A look at the maximum atomic spin moment and volume per atom of crystals that contain bromine

Here are 14 crystals that contain bromine, each with its maximum atomic spin moment and volume per atom. None of these numbers is measured. They come from rVV10 calculations that I ran in VASP.

```
crystal,structure,max. spin moment of an atom (μB),volume per atom (Å³)
MnBrN,P-6m2,4.31,18.871
CrGaS2Br2,Pmm2,2.86,23.185
Mg2FeBr5Cl,P3m1,3.47,25.520
VMoBr6,P-31m,1.77,28.125
Cd2FeBr5Cl,P3m1,3.48,27.286
FeBr3,R-3,3.60,27.116
CrBr3,R-3,2.91,26.854
CrSBr,Pmmn,2.90,22.526
CrBr2,C2/m,3.67,27.211
Mn2PBr,P3m1,3.63,22.418
TiGaS2Br2,Pmm2,0.69,23.874
RuPBr,P-6m2,2.92,22.061
CoSBr,Pmmn,0.09,20.080
ScVBr6,P-31m,1.82,29.463
```

If I sort the table by volume per atom, ScVBr6 comes out on top at 29.463 Å³ and MnBrN at the bottom at 18.871 Å³. Here the volume per atom and the maximum atomic spin moment appear to go their own ways. The 4 crystals that contain sulfur average 22.416 Å³ in volume per atom. The remaining ones average 25.492 Å³.